### Crystals of space group P-6m2, calculated maximum zone-centre phonon frequency without LO shift, mean nearest-neighbour distance and density

Calculations with LDA in SIESTA 5.4.2 were performed for 12 crystals of space group P-6m2, and the resulting maximum zone-centre phonon frequency without LO shift, mean nearest-neighbour distance and density are collected in the table below. The mean atomic mass is included for reference. It is obtained from the formula, not from the calculations.

```
crystal  mean atomic mass (u)  max. phonon at Γ, no LO shift (cm⁻¹)  mean nearest-neighbour distance (Å)  density (g/cm³)
Sc3Hf                      78                                204.63                                 3.07              6.0
WSnSe4                    103                                276.63                                 2.65              7.8
PtRu3                     125                                293.76                                 2.61             15.2
NbPBr                      68                                306.46                                 2.57              5.9
WMoSe4                     99                                350.75                                 2.53              8.4
ReSeS                      99                                352.72                                 2.46              9.3
TaCo6W                     90                                319.87                                 2.44             13.5
NbMoS4                     53                                449.54                                 2.42              5.0
GaBSbN                     54                                911.34                                 2.01              4.8
ScGa3C3                    41                                625.51                                 2.00              5.1
GeSnC2                     54                                880.38                                 1.98              5.4
SiSnN2                     44                                803.11                                 1.96              5.2
```

The highest density in the table is found for PtRu3 (15.2 g/cm³), the lowest for GaBSbN (4.8 g/cm³). For most entries, a higher mean atomic mass is accompanied by a higher density. An exception is found in WSnSe4 and TaCo6W: WSnSe4 has the higher mean atomic mass of the two (103 u against 90 u), yet its density is lower than that of TaCo6W (7.8 g/cm³ against 13.5 g/cm³). Of the two crystals, WSnSe4 has the heavier atoms and is nevertheless the less dense. The cause is the volume per atom, 22.064 Å³ for WSnSe4 and 11.059 Å³ for TaCo6W, which enters the density directly as the denominator of mass over volume per atom. Averaged over the 3 crystals that contain tungsten, the density is 9.9 g/cm³, and averaged over the others, 6.9 g/cm³.